Here we have 8 point defects in crystals that contain zinc, and for each one the table lists the outward shift of the neighbours, defect formation energy and maximum shift of a host atom, all calculated with PET-OMat-S in UPET.

```
crystal     crystal structure                                               defect  mean outward shift of neighbours (Å)  defect formation energy (eV)  max. shift of a host atom (Å)
Mg3ZnO4                 Pm-3m                         Zn vacancy, cell of 31 atoms                                  0.15                         3.667                          0.145
Zn5CdSe3S3               P3m1           Zn vacancy (site 3 of 5), cell of 35 atoms                                  0.09                         3.607                          0.144
CdZnS2                   P3m1                         Zn vacancy, cell of 35 atoms                                  0.02                         3.774                          0.229
ZnCd2TeSeS               Pmm2  Zn vacancy (next to 2 S and 2 Te), cell of 23 atoms                                 -0.03                         2.602                          0.207
Zn4CdTe4Se                R3m           Zn vacancy (site 1 of 4), cell of 29 atoms                                 -0.10                         2.242                          0.137
Zn6SeS5                  P3m1           Zn vacancy (site 2 of 6), cell of 35 atoms                                 -0.15                         2.907                          0.175
Zn3Cd2SeS4                R3m           Cd vacancy (site 2 of 2), cell of 29 atoms                                 -0.18                         3.397                          0.189
ZnS                       R3m            S vacancy (site 4 of 4), cell of 31 atoms                                 -0.20                         2.003                          0.502
```

If we look down the defect formation energy column, the Zn vacancy in CdZnS2 has the highest defect formation energy, 3.774 eV, while the S vacancy in ZnS has the lowest defect formation energy, 2.003 eV. As a rough rule in this table, a higher defect formation energy goes along with a larger outward shift of the neighbours, with some exceptions. Take the Cd vacancy in Zn3Cd2SeS4 and the Zn vacancy in ZnCd2TeSeS, though. The defect formation energy of the Cd vacancy in Zn3Cd2SeS4 is higher, 3.397 eV to 2.602 eV, but its outward shift of the neighbours, at -0.18 Å, is smaller than the -0.03 Å of the Zn vacancy in ZnCd2TeSeS.